# Crystals that contain tantalum: computed formation energy and density of states near the Fermi level

The table below covers 13 crystals that contain tantalum. Its columns give the formation energy and density of states near the Fermi level. None of these values was measured. They come from PBEsol calculations in VASP 6.6.1.

| crystal | structure | formation energy (eV/atom) | DOS within 0.2 eV of the Fermi level (states/eV per atom) |
|---|---|---|---|
| TaAlCo6 | P-6m2 | −0.18 | 1.312 |
| LiTa3 | Pm-3n | 0.45 | 1.194 |
| Ta3Nb3Sn2 | Pmm2 | −0.15 | 1.165 |
| TiTaCo2Rh2Ru2 | Pmmm | −0.35 | 1.042 |
| TaV3Si3Ge | Pmm2 | −0.29 | 0.650 |
| TaAg2 | P6_422 | 0.51 | 0.637 |
| Hf2Ta3N5 | Amm2 | −1.42 | 0.457 |
| TaNbN2 | I4_1/amd | −1.15 | 0.422 |
| HfTaNbN3 | Amm2 | −1.43 | 0.410 |
| Ta2NbTe6 | C2/m | −0.42 | 0.395 |
| Ta2Nb2CN3 | Cmmm | −1.06 | 0.374 |
| ZrTaC2 | C2/m | −0.84 | 0.276 |
| SrCaTa2O6 | Amm2 | −2.89 | 0.250 |

TaAlCo6 has the highest density of states near the Fermi level in the table, at 1.312 states/eV per atom. SrCaTa2O6 has the lowest density of states near the Fermi level, at 0.250 states/eV per atom. Crystals with a higher density of states near the Fermi level tend to have a higher formation energy as well. Compare TaAlCo6 with TaAg2. The density of states near the Fermi level is 1.312 states/eV per atom for TaAlCo6 and 0.637 states/eV per atom for TaAg2. By the tendency, you would expect the opposite of what we find: the formation energy of TaAlCo6 is lower, −0.18 eV/atom against 0.51 eV/atom. Hf2Ta3N5 against Ta2NbTe6 breaks the tendency too. The density of states near the Fermi level is 0.457 states/eV per atom for Hf2Ta3N5 and 0.395 states/eV per atom for Ta2NbTe6, so Hf2Ta3N5 has the higher density of states near the Fermi level. Even so, Hf2Ta3N5 has the lower formation energy, with −1.42 eV/atom against −0.42 eV/atom. The 4 crystals that contain nitrogen have a mean density of states near the Fermi level of 0.416 states/eV per atom. For the others the mean is 0.769 states/eV per atom.